Change in volume per atom, distance to the site's neighbours and substitution energy for a set of arsenic-doped crystals

Calculations with PET-OMAD-S, carried out in UPET 0.3.1, yielded the change in volume per atom, distance to the site's neighbours and substitution energy of the 16 arsenic-doped crystals shown in the table.

| crystal | crystal structure | defect | change in volume (%) | mean distance to neighbours (Å) | substitution energy (eV) |
|---|---|---|---|---|---|
| TaSi4C5 | P3m1 | As-doped, cell of 40 atoms | 3.47 | 2.2113 | 2.602 |
| Si4GeC3 | Amm2 | As-doped, cell of 32 atoms | -0.04 | 2.2363 | -0.329 |
| VCoSi | half-Heusler | As-doped, cell of 24 atoms | 0.38 | 2.3452 | 0.102 |
| ZnS | wurtzite | As-doped, cell of 36 atoms | 1.15 | 2.3458 | 2.367 |
| SiGe5C2 | P3m1 | As-doped, cell of 32 atoms | 0.44 | 2.3782 | 0.104 |
| SrAg2Si2 | I4/mmm | As-doped, cell of 25 atoms | 0.80 | 2.3969 | -0.504 |
| Ge3C | P-3m1 | As-doped, cell of 32 atoms | 0.43 | 2.3996 | 0.207 |
| Si | diamond | As-doped, cell of 32 atoms | 0.31 | 2.4259 | 0.365 |
| Si5Ge | C2/m | As-doped, cell of 36 atoms | 0.31 | 2.4406 | 0.291 |
| CaSi2 | R-3m | As-doped, cell of 48 atoms | -0.14 | 2.4665 | -0.176 |
| SrSi2 | CdI2 type | As-doped, cell of 27 atoms | 0.51 | 2.4857 | 0.134 |
| Mg2Zn3Te5 | R3m | As-doped, cell of 40 atoms | -1.08 | 2.5106 | 1.393 |
| Se | C2 | As-doped, +2% biaxial strain in the (11-20) plane, cell of 24 atoms | -0.30 | 2.5417 | 0.108 |
| HgCdTe2 | P-4m2 | As-doped, cell of 32 atoms | -1.53 | 2.5698 | 0.893 |
| WSiGe | Pmmn | As-doped, cell of 24 atoms | 0.13 | 2.6904 | 0.285 |
| RuGe | P2_13 | As-doped, cell of 32 atoms | 0.39 | 2.7944 | 0.213 |

No consistent connection is found here between distance to the site's neighbours and substitution energy.

Only neutral defects are considered, and the exchange of atoms is taken to be with the pure elements.